# Survey of formation energy, mean nearest-neighbour distance and lattice parameter c in crystals of space group P-3m1 that contain indium

Using the unnamed code with HSE06, we computed the formation energy, mean nearest-neighbour distance and lattice parameter c for a set of 6 crystals of space group P-3m1 that contain indium, listed in the table that follows.

| crystal | formation energy (eV/atom) | mean nearest-neighbour distance (Å) | c (Å) |
|---|---|---|---|
| In3Ni2 | -0.26 | 2.61 | 5.26 |
| In3Rh2 | -0.54 | 2.72 | 5.50 |
| In3Cu2 | -0.01 | 2.74 | 5.51 |
| In3Ir2 | -0.24 | 2.73 | 5.51 |
| In3Au2 | -0.19 | 2.84 | 6.32 |
| Y3Mg2In | -0.35 | 3.21 | 6.55 |

The lattice parameter c spans from 5.26 Å for In3Ni2 up to 6.55 Å for Y3Mg2In. The lattice parameter c and the mean nearest-neighbour distance follow each other fairly well. A larger lattice parameter c usually means a larger mean nearest-neighbour distance.